# Crystals of space group P4/mmm that contain platinum and their calculated lattice parameter a, Fermi velocity and density of states near the Fermi level

Calculations with TM in VASP 6.6.1 yielded the lattice parameter a, Fermi velocity and density of states near the Fermi level of 6 crystals of space group P4/mmm that contain platinum, which are listed below. Only the mean atomic mass is taken directly from the formula rather than from the calculations.

```json
[
  {"crystal": "TiAl2Pt", "a (Å)": 2.89, "mean Fermi velocity (×10⁵ m/s)": 3.792, "mean atomic mass (u)": 74, "DOS within 0.2 eV of the Fermi level (states/eV per atom)": 0.357},
  {"crystal": "NbCu2Pt", "a (Å)": 3.77, "mean Fermi velocity (×10⁵ m/s)": 2.969, "mean atomic mass (u)": 104, "DOS within 0.2 eV of the Fermi level (states/eV per atom)": 1.215},
  {"crystal": "NbPtMo2", "a (Å)": 3.90, "mean Fermi velocity (×10⁵ m/s)": 5.060, "mean atomic mass (u)": 120, "DOS within 0.2 eV of the Fermi level (states/eV per atom)": 1.011},
  {"crystal": "NbPtRu2", "a (Å)": 3.91, "mean Fermi velocity (×10⁵ m/s)": 4.614, "mean atomic mass (u)": 123, "DOS within 0.2 eV of the Fermi level (states/eV per atom)": 0.760},
  {"crystal": "NbPtRh2", "a (Å)": 3.92, "mean Fermi velocity (×10⁵ m/s)": 3.708, "mean atomic mass (u)": 123, "DOS within 0.2 eV of the Fermi level (states/eV per atom)": 0.665},
  {"crystal": "AlCuPt2", "a (Å)": 3.94, "mean Fermi velocity (×10⁵ m/s)": 6.183, "mean atomic mass (u)": 120, "DOS within 0.2 eV of the Fermi level (states/eV per atom)": 0.189}
]
```

Crystals with a higher mean atomic mass tend to have a larger lattice parameter a as well. One departure from the trend involves NbPtRu2 and AlCuPt2: NbPtRu2 has the higher mean atomic mass of the two (123 u versus 120 u) but the smaller lattice parameter a (3.91 Å versus 3.94 Å). Of all entries, AlCuPt2 shows the largest lattice parameter a, 3.94 Å, and TiAl2Pt the smallest, 2.89 Å.